The table lists the maximum atomic spin moments of 17 crystals of three elements, calculated with HSEsol in VASP 6.6.1. Before these calculations, all structures were relaxed with PBE. The mean atomic mass requires no calculation, since it is fixed by the chemical formula.

| crystal | structure | max. spin moment of an atom (μB) | mean atomic mass (u) |
|---|---|---|---|
| CeH3O3 | P6_3/m | 1.0 | 27.31 |
| GdPtBi | half-Heusler | 6.9 | 187.10 |
| Mn2PI | P-6m2 | 4.4 | 66.94 |
| VWO5 | Cc | 1.1 | 44.97 |
| Mn2CdTe3 | P-3m1 | 4.4 | 100.85 |
| VPO4 | Cmcm | 1.9 | 24.32 |
| VAsO4 | Cmcm | 1.9 | 31.64 |
| KMnS2 | C2/c | 2.1 | 39.54 |
| Mn2TeSe | P-6m2 | 4.4 | 79.11 |
| MnGeN2 | P3m1 | 4.3 | 38.90 |
| VNiSi | half-Heusler | 1.1 | 45.91 |
| Mn4S3O3 | R32 | 4.4 | 36.39 |
| Na3GdBr6 | R3 | 6.9 | 70.56 |
| MgFeO3 | R-3 | 2.0 | 25.63 |
| ZnCo3F8 | P2/m | 2.8 | 32.85 |
| MgMn2Te3 | P-3m1 | 4.5 | 86.16 |
| Mn2TeSe | P3m1 | 4.6 | 79.11 |

Across the table, mean atomic mass and maximum atomic spin moment tend to increase together: crystals with a higher mean atomic mass mostly have a larger maximum atomic spin moment. VNiSi and ZnCo3F8 depart from this tendency. VNiSi has the higher mean atomic mass (45.91 u against 32.85 u), yet its maximum atomic spin moment (1.1 μB) is smaller than that of ZnCo3F8 (2.8 μB). For the 4 crystals that contain vanadium, the maximum atomic spin moment averages 1.5 μB. The other crystals average 4.1 μB.